# Results for crystals of space group Pmm2: density and volume per atom

The table lists density and volume per atom for 15 crystals of space group Pmm2. We compute all values with r2SCAN in VASP.

| crystal | density (g/cm³) | volume per atom (Å³) |
|---|---|---|
| In4Sb3As | 5.6 | 33.48 |
| Ga3BAs4 | 5.3 | 20.24 |
| GaIn3P4 | 4.6 | 24.29 |
| Mo3Sb | 10.1 | 16.80 |
| TiAl3 | 3.4 | 15.95 |
| Ga4Sb3P | 5.3 | 26.46 |
| Ga3InAs4 | 5.4 | 24.10 |
| GaAl3N4 | 4.0 | 10.66 |
| Ga4SbP3 | 4.6 | 22.16 |
| CsMg3 | 2.3 | 37.86 |
| Al3InN4 | 4.5 | 11.54 |
| HfSi3O8 | 5.6 | 9.61 |
| InB3As4 | 5.5 | 16.73 |
| Ga4As3P | 5.0 | 22.08 |
| GaAl3As4 | 4.1 | 22.86 |

Comparing the density with the volume per atom across the table reveals no clear pattern. We compute density as mean atomic mass over volume per atom. For a mass in u and a volume in Å³, the factor 1.6605 converts the result to g/cm³.